Crystals of space group I4/mmm compared by lattice parameter a, Poisson's ratio and elastic constant C13

The table below lists the lattice parameter a, Poisson's ratio and elastic constant C13 of 8 crystals of space group I4/mmm. I calculated all values with LDA in Quantum ESPRESSO 7.5.

| crystal | a (Å) | Poisson's ratio | C13 (GPa) |
|---|---|---|---|
| BaO2 | 3.7519 | 0.2918 | 39.0 |
| YAu2 | 3.6426 | 0.3396 | 96.8 |
| HfTi2C3 | 3.1075 | 0.2127 | 118.2 |
| ZrH2 | 3.4948 | 0.3878 | 119.8 |
| Ti2VC3 | 2.9744 | 0.2140 | 132.6 |
| HfH2 | 3.4433 | 0.3934 | 132.8 |
| ZrAu2 | 3.5134 | 0.4015 | 140.7 |
| HfAu2 | 3.4918 | 0.3989 | 149.3 |

I see a general tendency for the Poisson's ratio to be higher when the elastic constant C13 is higher. It is a tendency, not a law. The rule does not hold for HfTi2C3 compared with BaO2. Its elastic constant C13 is higher (118.2 GPa versus 39.0 GPa), but its Poisson's ratio is lower (0.2127 versus 0.2918). Of all the crystals in the table, HfAu2 has the highest elastic constant C13, 149.3 GPa. The lowest elastic constant C13, 39.0 GPa, belongs to BaO2.